The table gives the band gaps calculated for 8 crystals of space group P3m1. The calculations were performed with PySCF at the LDA level. Prior to these calculations, all structures were relaxed at the PBE+D3(BJ) level. Unlike the other columns, the mean atomic mass is determined by the composition alone and was not calculated.

| crystal | band gap (eV) | mean atomic mass (u) |
|---|---|---|
| NbMo3Se4S4 | 0.00 | 68.74 |
| Nb2SeS3 | 0.00 | 60.16 |
| TaWSeS3 | 0.00 | 89.99 |
| Zr2TeSe2S | 0.00 | 83.34 |
| Mo4TeSe5S2 | 0.16 | 80.86 |
| Ga4TeSeS2 | 0.19 | 68.70 |
| Ga4Te2SeS | 0.34 | 80.64 |
| W2Mo2SeS7 | 0.53 | 71.91 |

The band gap does not vary in any systematic way with the mean atomic mass for these crystals. Band gaps calculated with LDA are usually smaller than measured ones. It should be kept in mind that such calculations give no indication of whether every one of these crystals can be synthesized. Some are known only on paper.